This table holds calculated formation energy and density of states near the Fermi level of 14 crystals of three elements. Method: PBEsol, program: Quantum ESPRESSO 7.5.

| crystal | structure | formation energy (eV/atom) | DOS within 0.2 eV of the Fermi level (states/eV per atom) |
|---|---|---|---|
| Co2NiRu | P3m1 | 0.124 | 1.16 |
| Mn3Pt2W3 | P-6m2 | −0.050 | 0.94 |
| MnFe3Co2 | P4/mmm | 0.027 | 0.89 |
| La2MgPb | P6_3/mmc | −0.222 | 0.78 |
| PdRuGe | P6_3/mmc | −0.115 | 0.78 |
| V3WAs4 | P-3m1 | −0.367 | 0.53 |
| Ti2NbAl5 | Pmm2 | −0.396 | 0.49 |
| ScVGe4 | F222 | −0.370 | 0.43 |
| TiCrO3 | R-3 | −2.493 | 0.37 |
| Sn5TeSe4 | I-4m2 | −0.208 | 0.37 |
| MnMoB2 | I-4m2 | −0.552 | 0.35 |
| ZnAl4Cu | I422 | −0.069 | 0.28 |
| CoPt3Si4 | Pm | −0.728 | 0.26 |
| La5SbN4 | C2/m | −1.267 | 0.19 |

Crystals with a higher formation energy mostly have a higher density of states near the Fermi level as well. ZnAl4Cu does not fit this trend. Its formation energy is higher than that of Ti2NbAl5 (−0.069 eV/atom against −0.396 eV/atom), yet its density of states near the Fermi level is lower (0.28 states/eV per atom against 0.49 states/eV per atom).